## Crystals that contain antimony and their calculated estimated Vickers hardness, Poisson's ratio, volume per atom and bulk modulus

We collect here the estimated Vickers hardness, Poisson's ratio, volume per atom and bulk modulus of 10 crystals that contain antimony. Each value was computed with SevenNet-0 using SevenNet.

```
crystal,structure,estimated Vickers hardness (GPa),Poisson's ratio,volume per atom (Å³),bulk modulus (GPa)
AlGa3In2Sb6,P3m1,2,0.3463,32.2,40
GaIn4Sb3As2,Cm,2,0.3447,32.3,40
Al4SbAs2P,P3m1,4,0.3232,24.3,66
Al3SbAsP,Cm,4,0.3235,24.3,70
Ga3SbP2,P3m1,3,0.3306,23.3,58
In6SbAs4P,Cm,2,0.3332,30.1,41
GaInSb2,Ima2,2,0.3412,33.3,37
Al8SbP7,Cm,5,0.3239,21.7,82
Ga4SbAsP2,P-42m,4,0.3156,23.3,61
Al3SbAs2,Cm,4,0.3161,25.5,60
```

Where the estimated Vickers hardness is higher, the Poisson's ratio is usually lower. A counterexample is found in Al8SbP7 and Ga4SbAsP2. With 5 GPa against 4 GPa, Al8SbP7 has the higher estimated Vickers hardness. With 0.3239 against 0.3156, its Poisson's ratio is still higher than that of Ga4SbAsP2. Averaged over the 4 crystals that contain indium, the Poisson's ratio is 0.3413. For the rest of the table the mean is 0.3221.